This table covers 12 crystals of four elements. Its columns give the shear modulus and density. The numbers come from PBE calculations run in VASP.

```
crystal             shear modulus (GPa)  density (g/cm³)
HfVCN (P4/mmm)                    174.0              9.9
TiPbSeO2 (P4/mmm)                  54.7              7.2
BaSrNb2O6 (Fm-3m)                  85.7              6.1
AlGa2InO6 (Cm)                     43.3              5.4
Sr2ZrNbO6 (P4/mmm)                 83.6              5.4
AlIn3Sb3As (R3m)                   21.5              5.1
MgCd2SeS2 (P3m1)                   17.1              4.1
K2Sn2SbAs (P3m1)                   13.5              4.0
CaCdAsI (Pmm2)                      4.9              3.7
Cs2Li2Br3Cl (P4mm)                  5.8              3.4
Al2GaInP4 (R3m)                    42.7              3.4
CsKICl (R3m)                        5.6              3.1
```

There is a tendency in the table. Crystals with a higher shear modulus generally show a higher density. It holds for most crystals, but not necessarily for all. Be careful with this trend. For Al2GaInP4, the shear modulus is 42.7 GPa and the density is 3.4 g/cm³. For K2Sn2SbAs, the shear modulus is 13.5 GPa and the density is 4.0 g/cm³. Here the higher shear modulus comes with a density that is lower.

PBE usually gives volumes slightly larger than measured ones. So its densities are slightly too low.